The following data cover 6 films that contain selenium. For each crystal they give the ionisation energy and band gap, calculated with LAK in VASP. Before these calculations, all structures had been relaxed with HSE06.

| crystal | crystal structure | film | ionisation energy (eV) | band gap (eV) |
|---|---|---|---|---|
| AlCdAsSe(11-20) | R3m | 4.1 Å | 5.957 | 2.612 |
| ZnAlAsSe(11-20) | R3m | 8.0 Å | 5.920 | 2.458 |
| Ag2SiSe3(100) | Cmc2_1 | 12.0 Å | 5.630 | 1.815 |
| MgSn2Pb2Se5(100) | Imm2 | 8.3 Å | 4.513 | 1.310 |
| SnPb4TeSe4(010) | R3m | 8.7 Å | 4.557 | 1.188 |
| Pb7Se2S5(110) | C2/m | 8.2 Å | 4.932 | 1.556 |

At 5.957 eV, the ionisation energy of AlCdAsSe(11-20) is the highest in the set. At 4.513 eV, that of MgSn2Pb2Se5(100) is the lowest. Crystals with a higher ionisation energy tend to have a larger band gap. One exception concerns SnPb4TeSe4(010) and MgSn2Pb2Se5(100). Of the two, SnPb4TeSe4(010) has the higher ionisation energy, at 4.557 eV compared with 4.513 eV. Its band gap of 1.188 eV is nevertheless smaller than the 1.310 eV found for MgSn2Pb2Se5(100).